Crystals of space group P4/nmm that contain oxygen: calculated density and lattice parameter a

The following table gives the density and lattice parameter a for 7 crystals of space group P4/nmm that contain oxygen. These values come from PET-MAD-S 1.6+D3(BJ) calculations carried out in UPET 0.3.1. The column of mean atomic mass is determined by the formula, not by the calculations.

| crystal | mean atomic mass (u) | density (g/cm³) | a (Å) |
|---|---|---|---|
| BaO | 77 | 6.42 | 4.6430 |
| LaIO | 94 | 6.08 | 4.1108 |
| LaBiS2O | 86 | 6.34 | 4.0245 |
| BiIO | 117 | 8.09 | 3.9948 |
| Bi2S2O | 100 | 7.64 | 3.9467 |
| BiBrO | 102 | 8.12 | 3.9252 |
| BiClO | 87 | 7.78 | 3.8918 |

- The lattice parameter a spans from 3.8918 Å for BiClO to 4.6430 Å for BaO.
- The lattice parameter a mostly decreases as the density increases.
- Compared with LaIO, BaO has a higher density (6.42 g/cm³ against 6.08 g/cm³) but a larger lattice parameter a (4.6430 Å against 4.1108 Å), contrary to the trend.
- Going down the group (BiClO 3.8918 Å, BiBrO 3.9252 Å, BiIO 3.9948 Å), the lattice parameter a increases at every step.